Calculated minimum direct gap and ionisation energy for films with (110) faces that contain sulfur

The table below lists the minimum direct gap and ionisation energy of 15 films with (110) faces that contain sulfur, all of which I calculated with PBE in CP2K. The structures used here had been relaxed beforehand with PBEsol, not with the method of the calculations themselves.

```
crystal           crystal structure                    film  minimum direct gap (eV)  ionisation energy (eV)
CuBS2(110)                    I-42d                   3.5 Å                     2.16                     5.8
Sn3TeSe3S2(110)                   –  8 Å, Te at the surface                     0.40                     5.5
CsRbPt3S4(110)                 Fmm2                   5.5 Å                     0.28                     3.3
KInS2(110)                    I-42d                  10.1 Å                     2.20                     5.3
PdPtS2(110)                    Pmm2                  12.1 Å                     0.22                     5.3
Pb4TeSe2S(110)                 P4mm                  15.4 Å                     0.44                     4.3
ZnS(110)                zinc blende                  15.1 Å                     2.37                     6.0
Pb5TeS4(110)                   I4/m                   6.7 Å                     0.79                     4.2
HgS(110)                zinc blende                   4.2 Å                     1.28                     5.5
Sn3Se3S2O(110)                    –   8 Å, O at the surface                     0.65                     5.9
Cs2Pt3Se2S2(110)               Fmm2                   5.6 Å                     0.27                     3.3
ReMoTe2S2(110)                 Imm2                  10.0 Å                     0.33                     4.7
HfSnS4(110)                    Imma                   7.7 Å                     0.95                     6.2
SnSeS(110)                        –   8 Å, S at the surface                     0.70                     5.9
SiS2(110)                     I-42d                   9.7 Å                     2.45                     6.7
```

On the whole, the ionisation energy is higher where the minimum direct gap is larger. The ionisation energy of KInS2(110) is lower than that of Sn3Se3S2O(110) (5.3 eV against 5.9 eV), even though KInS2(110) has the larger minimum direct gap (2.20 eV against 0.65 eV).

No crystal here exceeds the minimum direct gap of SiS2(110), which is 2.45 eV, and none falls below that of PdPtS2(110), which is 0.22 eV. I compared the 3 crystals that contain platinum with the remainder. Their mean minimum direct gap is 0.26 eV, that of the others 1.23 eV.